Calculated band gap, density and volume per atom of crystals that contain gallium

The following values of the band gap, density and volume per atom refer to 14 crystals that contain gallium and were obtained from r2SCAN+D3(BJ)-ATM calculations performed with the unnamed plane-wave code.

<table>
<tr><th>crystal</th><th>structure</th><th>band gap (eV)</th><th>density (g/cm³)</th><th>volume per atom (Å³)</th></tr>
<tr><td>LaGaO3</td><td>R-3c</td><td>4.517</td><td>7.3</td><td>11.7</td></tr>
<tr><td>GaI3O9</td><td>P6_3</td><td>3.949</td><td>5.2</td><td>14.5</td></tr>
<tr><td>ScAlGaInO6</td><td>Cm</td><td>3.107</td><td>5.4</td><td>10.9</td></tr>
<tr><td>Ga2S3</td><td>Cc</td><td>2.372</td><td>3.6</td><td>21.5</td></tr>
<tr><td>AlGaSe5</td><td>I-4</td><td>1.956</td><td>4.8</td><td>24.5</td></tr>
<tr><td>GaAlP2</td><td>P3m1</td><td>1.826</td><td>3.3</td><td>20.2</td></tr>
<tr><td>Ga4Se3S</td><td>Pm</td><td>1.615</td><td>4.7</td><td>24.0</td></tr>
<tr><td>Ga2InP3</td><td>P6_3mc</td><td>1.313</td><td>4.4</td><td>21.8</td></tr>
<tr><td>GaAs</td><td>wurtzite</td><td>1.059</td><td>5.3</td><td>22.5</td></tr>
<tr><td>GaInSe2</td><td>R3m</td><td>0.922</td><td>5.2</td><td>27.1</td></tr>
<tr><td>Ga3InAs4</td><td>P-43m</td><td>0.637</td><td>5.4</td><td>23.8</td></tr>
<tr><td>AlGa2InSb4</td><td>Amm2</td><td>0.476</td><td>5.3</td><td>30.2</td></tr>
<tr><td>GaIn3SbAs3</td><td>Amm2</td><td>0.000</td><td>5.6</td><td>28.4</td></tr>
<tr><td>ThGaSi</td><td>I-4m2</td><td>0.000</td><td>8.6</td><td>21.2</td></tr>
</table>

For the subset of 3 crystals that contain oxygen, the average band gap amounts to 3.858 eV, whereas the other crystals give an average of 1.107 eV. Crystals with a larger band gap tend, on the whole, to have a smaller volume per atom. One departure from this pattern concerns AlGaSe5 and ThGaSi. The band gap of AlGaSe5 is larger (1.956 eV against 0.000 eV), while its volume per atom is larger (24.5 Å³ against 21.2 Å³).